# Computed band gap, electron affinity and ionisation energy for a set of films with (11-20) faces

Listed below are 12 films with (11-20) faces with their band gap, electron affinity and ionisation energy. All values were computed with HSE06@PBE using GPAW 26.7.0. All structures had been relaxed with PBEsol before these calculations.

| crystal | crystal structure | film | band gap (eV) | electron affinity (eV) | ionisation energy (eV) |
|---|---|---|---|---|---|
| Ge2SnTe2Se(11-20) | P3m1 | 6.3 Å | 0.63 | 4.1 | 4.7 |
| ZrSiC2(11-20) | P6_3mc | 8.4 Å | 0.83 | 2.8 | 3.6 |
| GeSn2Te2Se(11-20) | P3m1 | 8.5 Å | 0.89 | 3.8 | 4.7 |
| Na4HgP2(11-20) | R-3m | 9.9 Å | 1.46 | 2.5 | 3.9 |
| HfSiC2(11-20) | R3m | 8.2 Å | 1.47 | 2.7 | 4.2 |
| Al2AsP(11-20) | P3m1 | 11.8 Å | 2.29 | 3.6 | 5.9 |
| NaBiSeS(11-20) | R3m | 8.2 Å | 2.30 | 2.9 | 5.2 |
| AlInO3(11-20) | R3m | 8.1 Å | 3.18 | 4.6 | 7.8 |
| GaAlN2(11-20) | R3m | 6.3 Å | 3.28 | 3.4 | 6.6 |
| LiYS2(11-20) | R-3m | 7.7 Å | 3.32 | 2.4 | 5.7 |
| Zn2SeS(11-20) | R3m | 3.9 Å | 3.71 | 3.0 | 6.7 |
| SnC(11-20) | wurtzite | 3.6 Å, H-capped | 4.58 | 1.4 | 6.0 |

Crystals with a higher ionisation energy tend to have a larger band gap as well. An exception is AlInO3(11-20). With a higher ionisation energy than SnC(11-20) (7.8 eV and 6.0 eV), it has the smaller band gap (3.18 eV and 4.58 eV). A further exception is Ge2SnTe2Se(11-20), which has a higher ionisation energy than Na4HgP2(11-20) (4.7 eV against 3.9 eV), yet its band gap is smaller: 0.63 eV against 1.46 eV.